## A computational survey of mean nearest-neighbour distance, formation energy and density in crystals that contain tin

Using MACE at the MACE-MPA-0 level, I obtained the mean nearest-neighbour distance, formation energy and density for 8 crystals that contain tin, as tabulated below.

| crystal | structure | mean nearest-neighbour distance (Å) | formation energy (eV/atom) | density (g/cm³) |
|---|---|---|---|---|
| HfSiSnO6 | P222_1 | 1.77 | −2.598 | 3.839 |
| HfGeSn2O8 | P-4m2 | 1.86 | −1.976 | 3.080 |
| LiSn2SbO6 | R3 | 2.09 | −1.685 | 5.926 |
| SnPb4S5 | C2/m | 2.96 | −0.513 | 6.865 |
| Sn4SeS7 | R3m | 2.61 | −0.386 | 4.427 |
| ZnSnP2 | I-42d | 2.44 | −0.207 | 4.372 |
| In4Ag3Sn | P4mm | 3.08 | 0.009 | 8.124 |
| Ge4Sn | C2/m | 2.52 | 0.035 | 5.311 |

Of all entries, In4Ag3Sn has the largest mean nearest-neighbour distance (3.08 Å) and HfSiSnO6 the smallest (1.77 Å). A higher density mostly goes along with a larger mean nearest-neighbour distance in this set. Compare LiSn2SbO6 and Sn4SeS7. The density of LiSn2SbO6 is higher (5.926 g/cm³ against 4.427 g/cm³), but its mean nearest-neighbour distance is smaller (2.09 Å against 2.61 Å), contrary to the tendency.